**A computational survey of Young's modulus and Debye temperature in crystals of space group Pmmm**

The following table summarizes calculated Young's modulus and Debye temperature for 9 crystals of space group Pmmm. The calculations employed PET-OMat-S as implemented in UPET 0.3.1. The mean atomic mass requires no calculation and is obtained from the chemical formula.

| crystal | mean atomic mass (u) | Young's modulus (GPa) | elastic Debye temperature (K) |
|---|---|---|---|
| Co3Ag | 71.2 | 157.9 | 362.9 |
| NbCoSi2 | 52.0 | 135.8 | 391.6 |
| FeCo2Pd | 70.0 | 139.0 | 339.2 |
| TaCoSi2 | 74.0 | 114.3 | 299.8 |
| MgSnS2 | 51.8 | 78.4 | 329.7 |
| Fe7Ni | 56.2 | 182.7 | 435.4 |
| Fe2Co3Ni3 | 58.1 | 227.4 | 472.4 |
| MnCoNiPd | 69.7 | 193.9 | 411.2 |
| MnFe3Pd2Pt2 | 103.2 | 139.8 | 289.1 |

The Young's modulus generally follows the Debye temperature, being higher in crystals whose Debye temperature is higher. A counterexample is given by NbCoSi2 and MnFe3Pd2Pt2. With a Debye temperature of 391.6 K, NbCoSi2 exceeds MnFe3Pd2Pt2 (289.1 K) in this respect, but its Young's modulus, 135.8 GPa, is lower than the 139.8 GPa found for MnFe3Pd2Pt2.